Below are density of states near the Fermi level, maximum atomic spin moment, degree of spin polarisation near the Fermi level and formation energy for 15 crystals that contain iron. All numbers come from PBE calculations run in Quantum ESPRESSO.

| crystal | structure | DOS within 0.2 eV of the Fermi level (states/eV per atom) | max. spin moment of an atom (μB) | degree of spin polarisation (%) | formation energy (eV/atom) |
|---|---|---|---|---|---|
| FeNiPtRe | Pmmm | 1.26 | 2.21 | 8.4 | 0.0694 |
| FeCo2Se4 | C2/m | 0.58 | 2.25 | 8.7 | -0.2544 |
| SrFe2Bi2 | I4/mmm | 0.49 | 2.70 | 10.6 | 0.0183 |
| Mn3GaFe3Ge | P4mm | 0.74 | 2.22 | 22.9 | -0.0690 |
| MgZnFeNi | Pmm2 | 0.58 | 2.66 | 40.4 | 0.0345 |
| MnFeBi2O6 | P4/mmm | 0.39 | 2.93 | 42.4 | -1.1773 |
| Fe2CoAu | Pmmm | 0.77 | 2.72 | 53.6 | 0.0852 |
| FeCo2 | I4/mmm | 0.77 | 2.64 | 57.2 | 0.0147 |
| Fe2Ni5Cu3 | P4/mmm | 1.03 | 2.90 | 57.6 | 0.0449 |
| Fe3Co5 | Pmm2 | 0.90 | 2.63 | 63.7 | 0.0321 |
| Fe2CoNi | P2/m | 0.94 | 2.67 | 67.3 | 0.0049 |
| FeCo3Ni3Pt | P4mm | 1.01 | 2.81 | 68.2 | -0.0509 |
| FeNi3Pt | I4mm | 1.30 | 2.80 | 69.1 | -0.0406 |
| FeNi3 | R-3m | 1.22 | 2.62 | 71.7 | -0.0155 |
| Fe3Co2Ni | P-3m1 | 1.21 | 2.82 | 76.2 | -0.0136 |

The formation energy ranges from -1.1773 eV/atom for MnFeBi2O6 to 0.0852 eV/atom for Fe2CoAu. No clear relation between formation energy and density of states near the Fermi level shows up in this table.